### Point defects in crystals that contain mercury: calculated outward shift of the neighbours, maximum shift of a host atom and defect formation energy

Using UPET at the PET-OMAD-S level, we calculated the outward shift of the neighbours, maximum shift of a host atom and defect formation energy of 11 point defects in crystals that contain mercury. The results are tabulated below.

```
crystal      crystal structure                                                defect  mean outward shift of neighbours (Å)  max. shift of a host atom (Å)  defect formation energy (eV)
ZnHgS2                    P3m1                   Hg-on-Zn antisite, cell of 36 atoms                                 0.170                          0.183                           1.2
CdHg5Te6                  P31m     Cd-on-Te antisite (site 2 of 3), cell of 36 atoms                                 0.163                          0.263                           1.5
Cd3HgSe4                 P-43m                          Cd vacancy, cell of 31 atoms                                −0.262                          0.265                           3.0
Zn7HgTe2S6                P3m1            Zn vacancy (site 1 of 7), cell of 47 atoms                                −0.057                          0.271                           2.1
Cs2HgGeCl6                Amm2  Cl vacancy (next to 1 Ge and 1 Hg), cell of 29 atoms                                −0.040                          0.281                           1.6
ZnHg2Te3                    Cm            Zn vacancy (site 1 of 2), cell of 23 atoms                                −0.207                          0.283                           1.9
MgZnCdHgTe4                I-4                          Cd vacancy, cell of 31 atoms                                −0.288                          0.298                           2.2
ZnHg2Te2Se                Imm2    Se-on-Hg antisite (next to 4 Te), cell of 30 atoms                                 0.016                          0.325                           1.4
Hg2TeSe                  P-4m2                   Hg-on-Se antisite, cell of 32 atoms                                 0.391                          0.416                           1.3
MgCdHgTe3                 Imm2  Te vacancy (next to 2 Cd and 2 Mg), cell of 29 atoms                                −0.203                          0.905                           2.6
Cd4HgS5                    R3m             S vacancy (site 2 of 5), cell of 29 atoms                                −0.104                          1.224                           1.6
```

No clear trend links the maximum shift of a host atom to the outward shift of the neighbours across this set. The Cd-on-Te antisite in CdHg5Te6 and the Cd vacancy in Cd3HgSe4 have almost the same maximum shift of a host atom (0.263 Å and 0.265 Å) but clearly different values of outward shift of the neighbours (0.163 Å and −0.262 Å). All defects are treated as neutral. Their energies refer to atoms exchanged with the pure elements.